### Films with (110) faces that contain iron: net spin moment per atom and density of states near the Fermi level

Calculations with PBEsol, run in FLEUR, provide the net spin moment per atom and density of states near the Fermi level of the 7 films with (110) faces that contain iron listed below.

```
crystal        crystal structure                     film  net moment per atom (μB)  DOS within 0.2 eV of the Fermi level (states/eV per atom)
MgFeRh2(110)                   –   8 Å, Mg at the surface                      1.11                                                        0.7
Fe2NiPt3(110)                  –  11 Å, Ni at the surface                      1.27                                                        0.8
FeNi(110)                 P4/mmm                   14.0 Å                      1.63                                                        0.8
FeRh(110)                      –   8 Å, Fe at the surface                      2.09                                                        0.9
Mn2FeNi(110)                P4mm                    3.5 Å                      2.71                                                        0.9
Fe(110)                      bcc                   17.7 Å                      2.21                                                        1.0
MnFeNi2(110)                Pmmm                    8.1 Å                      1.73                                                        1.2
```

At the upper end of the range of densities of states near the Fermi level stands MnFeNi2(110) with 1.2 states/eV per atom, and at the lower end MgFeRh2(110) with 0.7 states/eV per atom. A higher density of states near the Fermi level is usually accompanied by a larger net spin moment per atom in this table. Not every crystal fits. MnFeNi2(110) has a higher density of states near the Fermi level than Mn2FeNi(110) (1.2 states/eV per atom against 0.9 states/eV per atom), but a smaller net spin moment per atom (1.73 μB against 2.71 μB).